**Indium-doped crystals: computed change in volume per atom, density of states near the Fermi level and distance to the site's neighbours**

The change in volume per atom, density of states near the Fermi level and distance to the site's neighbours of 9 indium-doped crystals, calculated at the PBEsol level with the unnamed plane-wave code, are listed in the table.

```
crystal,crystal structure,defect,change in volume (%),DOS within 0.4 eV of the Fermi level (states/eV per atom),mean distance to neighbours (Å)
Sr2Cu3O5,Cmmm,"In-doped, cell of 40 atoms",2.1,0.210,2.07
TiIrO4,Cmmm,"In-doped, cell of 24 atoms",2.4,0.363,2.12
KLaMoO4,P4/nmm,"In-doped, cell of 28 atoms",2.7,0.303,2.23
TaMo3N4,P-3m1,"In-doped, cell of 32 atoms",1.9,0.336,2.34
GeSn2C,P-4m2,"In-doped, cell of 32 atoms",-0.3,0.232,2.45
IrSn2,fluorite,"In-doped, cell of 24 atoms",-0.2,0.449,2.78
Mo3Sn,Pm-3n,"In-doped, cell of 32 atoms",0.0,0.571,2.83
TaNbAl6,C2/m,"In-doped, cell of 48 atoms",0.9,0.176,2.86
AgAu3,I4/mmm,"In-doped, cell of 32 atoms",0.6,0.289,2.90
```

The highest density of states near the Fermi level is found for In-doped Mo3Sn (0.571 states/eV per atom), the lowest for In-doped TaNbAl6 (0.176 states/eV per atom). No clear relation between density of states near the Fermi level and change in volume per atom is apparent in this set. The 3 crystals that contain tin show a mean density of states near the Fermi level of 0.417 states/eV per atom, compared with 0.279 states/eV per atom for the remaining ones.